### Crystals that contain barium: mean nearest-neighbour distance and density

Using SevenNet-0 in SevenNet, we obtained the mean nearest-neighbour distance and density of 20 crystals that contain barium. The table shows them.

```
crystal      structure  mean nearest-neighbour distance (Å)  density (g/cm³)
BaCaTi2O6        Fm-3m                                 2.15             4.92
BaAl4           I4/mmm                                 2.88             3.41
BaCaZrHfO6          Pm                                 2.16             6.18
BaMgFeH6         F-43m                                 1.82             3.82
BaMnBiP         I4/mmm                                 2.89             6.46
BaSrZrSnO6       F-43m                                 2.26             6.01
BaLaInO4          I4mm                                 2.24             6.57
Ba2MnReSb4       I-4m2                                 3.03             6.93
BaCaSn2O6         Amm2                                 2.17             6.02
Ba2LaPO6         Fm-3m                                 2.07             6.25
Ba2LaNbO6       P4/mmm                                 2.30             5.88
Ba4ZrSn3O12      Im-3m                                 2.27             6.64
Ba2PbO4         I4/mmm                                 2.31             6.98
Ba2NbSnO6        Fm-3m                                 2.26             6.45
Ba2CaZr3O9       P-3m1                                 2.28             5.38
Ba3HfTi2O9       P-3m1                                 2.19             6.72
Ba3Ti2NbO9      P4/mmm                                 2.19             6.06
BaHfTi2O6          R32                                 2.05             6.84
Ba2TiNbTe6       P-3m1                                 3.01             6.08
BaSrZr2O6         Pmm2                                 2.24             5.52
```

Here, knowing the density says little about the mean nearest-neighbour distance. Compare Ba2MnReSb4 and Ba2PbO4. Their densities, 6.93 g/cm³ and 6.98 g/cm³, are almost equal. Their mean nearest-neighbour distances, 3.03 Å and 2.31 Å, are clearly different. For density, Ba2PbO4 stands at the top with 6.98 g/cm³. BaAl4 stands at the bottom with 3.41 g/cm³.